Calculations with PET-MAD-S 1.6 in UPET yield the transverse speed of sound, shear modulus, bulk modulus and density of the 9 crystals that contain gallium in the table. Calculations of this kind do not show whether all of these crystals can be made, and some exist only on paper.

```
crystal        structure  transverse speed of sound (km/s)  shear modulus (GPa)  bulk modulus (GPa)  density (g/cm³)
GaIn2Bi3            Imm2                               1.6                 19.1                  35              7.1
AlGa2InBi2As2         Pm                               2.1                 27.7                  50              6.1
AlGa3Bi2SbP           Cm                               2.2                 30.1                  50              6.0
Ga2In4Sb3AsP2         P1                               2.3                 28.2                  53              5.4
AlGa6InSb6As2       Imm2                               2.3                 28.1                  50              5.3
Mg3GaC             Pm-3m                               3.5                 37.9                  72              3.1
AlGa3In2N6          P31m                               3.9                 90.3                 173              6.1
Al3GaF12           Im-3m                               4.8                 74.3                 129              3.3
ScAl2GaN4            R3m                               5.6                159.2                 238              5.0
```

- The transverse speed of sound and the density tend to move in opposite directions across the table.
- A counterexample is AlGa3In2N6, whose transverse speed of sound of 3.9 km/s is higher than the 2.3 km/s of Ga2In4Sb3AsP2, while its density, 6.1 g/cm³, is higher than the 5.4 g/cm³ found for Ga2In4Sb3AsP2.
- For the 3 crystals that contain bismuth, the density averages 6.4 g/cm³. The remaining crystals average 4.7 g/cm³.
- The density ranges from 3.1 g/cm³ for Mg3GaC to 7.1 g/cm³ for GaIn2Bi3.